### Table of outward shift of the neighbours, defect formation energy, maximum shift of a host atom and density of states near the Fermi level for point defects in crystals that contain gold

For 12 point defects in crystals that contain gold, the outward shift of the neighbours, defect formation energy, maximum shift of a host atom and density of states near the Fermi level were calculated with PBEsol using the unnamed plane-wave code, and the results are given below.

| crystal | crystal structure | defect | mean outward shift of neighbours (Å) | defect formation energy (eV) | max. shift of a host atom (Å) | DOS within 0.4 eV of the Fermi level (states/eV per atom) |
|---|---|---|---|---|---|---|
| CaAl8Au4Si | P4mm | Au vacancy (site 1 of 4), cell of 27 atoms | -0.141 | 2.736 | 0.147 | 0.309 |
| AuPt7 | Fm-3m | Au vacancy, cell of 31 atoms | -0.080 | 0.481 | 0.080 | 1.248 |
| Na4AuPd3Pb4 | C222 | Pd-on-Na antisite, cell of 24 atoms | -0.067 | 0.734 | 0.725 | 0.393 |
| AgAu2Pt3 | Amm2 | Au vacancy (site 1 of 2), cell of 35 atoms | -0.054 | 0.792 | 0.092 | 0.574 |
| Th3Au4 | R-3 | Au vacancy (site 3 of 3), cell of 27 atoms | -0.046 | 2.086 | 0.428 | 1.003 |
| Hf2Au | I4/mmm | Au vacancy, −0.75% biaxial strain in the (001) plane, cell of 26 atoms | -0.014 | 0.930 | 0.046 | 0.541 |
| CuAu5Sn6 | R-3 | Sn vacancy, cell of 23 atoms | -0.005 | 1.490 | 0.101 | 0.368 |
| CaAu5 | F-43m | Au vacancy (16-fold site), cell of 23 atoms | -0.005 | 0.024 | 0.017 | 0.295 |
| ThAl2Au2 | P4/nmm | Au-on-Th antisite, cell of 30 atoms | 0.014 | 3.745 | 0.126 | 0.440 |
| ThAu | Cmcm | Th vacancy, +1.5% biaxial strain in the (001) plane, cell of 23 atoms | 0.053 | 1.637 | 0.243 | 1.064 |
| Mg4Ag3Au | Im-3m | Mg-on-Au antisite, cell of 64 atoms | 0.107 | 1.140 | 0.107 | 0.282 |
| LaAu | Cmcm | La vacancy, −0.5% biaxial strain in the (001) plane, cell of 23 atoms | 0.108 | 2.680 | 0.184 | 0.848 |

In this table, maximum shift of a host atom and density of states near the Fermi level show no clear relation. The highest density of states near the Fermi level in the table belongs to the Au vacancy in AuPt7 (1.248 states/eV per atom), the lowest to the Mg-on-Au antisite in Mg4Ag3Au (0.282 states/eV per atom).

The energies listed are for neutral defects, where atoms are exchanged with the pure elements.